Below are the density of states near the Fermi level and bulk modulus of 12 crystals of two elements. All values come from BLYP calculations run in SIESTA 5.4.2.

```
crystal           DOS within 0.2 eV of the Fermi level (states/eV per atom)  bulk modulus (GPa)
NiSi (NiAs type)                                                       0.47              145.97
CoRu (NiAs type)                                                       1.46              222.10
NbN (rock salt)                                                        0.55              275.69
TaC (rock salt)                                                        0.33              300.37
VIr (P4/mmm)                                                           1.19              243.56
AlNi (CsCl type)                                                       0.42              142.21
LiMg (CsCl type)                                                       0.41               26.20
TiN (rock salt)                                                        0.46              260.89
ZrN (rock salt)                                                        0.36              231.93
NiSi (P2_13)                                                           0.36              150.60
YAu (CsCl type)                                                        0.58               84.32
NiSi (CsCl type)                                                       0.39              158.34
```

The data give no clear connection between bulk modulus and density of states near the Fermi level. Of the crystals in the table, CoRu has the highest density of states near the Fermi level, at 1.46 states/eV per atom, and TaC has the lowest density of states near the Fermi level, at 0.33 states/eV per atom.